Here are the mean nearest-neighbour distance and work function of 16 films that contain silicon. None of these values is taken from experiment: each comes from my own PBE calculation in GPAW 26.7.0.

| crystal | crystal structure | film | mean nearest-neighbour distance (Å) | work function (eV) |
|---|---|---|---|---|
| WMoSi4(100) | P4/nmm | 9.7 Å | 2.572 | 4.8 |
| VNiSi(110) | half-Heusler | 3.9 Å | 2.275 | 4.4 |
| Pt2SiGe(100) | Pmma | 7.5 Å | 2.479 | 4.9 |
| TiPtSi2(010) | Pmc2_1 | 13.3 Å | 2.494 | 4.7 |
| PdSi(110) | P4/nmm | 9.6 Å | 2.459 | 4.8 |
| BaSi2(110) | I4_1/amd | 8.3 Å | 2.684 | 3.1 |
| ZrBeSi(11-20) | P6_3/mmc | 3.7 Å | 2.349 | 4.2 |
| Si2GeC(11-20) | R3m | 6.9 Å | 2.014 | 4.5 |
| HfPdSi(001) | Pnma | 3.8 Å | 2.490 | 3.6 |
| CoSi2(11-20) | CdI2 type | 7.0 Å | 2.269 | 4.7 |
| AlSiSn2(100) | – | 11 Å, Al at the surface | 2.851 | 4.2 |
| WMoSi3Ge(110) | P4mm | 4.6 Å | 2.553 | 4.5 |
| Pt2W5Si5Ge3(100) | – | 8 Å, Pt at the surface | 2.604 | 4.8 |
| TiSiGe(100) | Fdd2 | 3.7 Å | 2.506 | 4.0 |
| TiVSi4(010) | P2/c | 16.9 Å | 2.507 | 3.8 |
| WSiC2(11-20) | P3m1 | 7.8 Å | 1.902 | 4.6 |

The mean nearest-neighbour distance and the work function do not appear to be related in any clear way here.